## Table of band gaps for crystals of space group Cmcm

The band gaps shown here for 9 crystals of space group Cmcm come from r2SCAN+D3(BJ) calculations run in GPAW 26.7.0. All geometries were relaxed with PBEsol first, and the values here were calculated on those. No calculation is needed for the mean atomic mass, since the formula fixes it.

| crystal | mean atomic mass (u) | band gap (eV) |
|---|---|---|
| NaBH4 | 6 | 7.2 |
| Li2SO4 | 16 | 7.1 |
| NaBF4 | 18 | 9.0 |
| NaBCl4 | 29 | 6.3 |
| Li2TeO4 | 29 | 2.7 |
| Ga2O3 | 37 | 2.1 |
| AlAs | 51 | 0.0 |
| NaBBr4 | 59 | 4.9 |
| CaBi2 | 153 | 0.0 |

The series NaBF4 9.0 eV, NaBCl4 6.3 eV, NaBBr4 4.9 eV swaps one element for the next one down its group, and each time the band gap goes down. In most cases, the crystals with a higher mean atomic mass show a smaller band gap. Compare NaBBr4 with Ga2O3. Although the mean atomic mass of NaBBr4 is higher (59 u against 37 u), its band gap is larger, at 4.9 eV against 2.1 eV.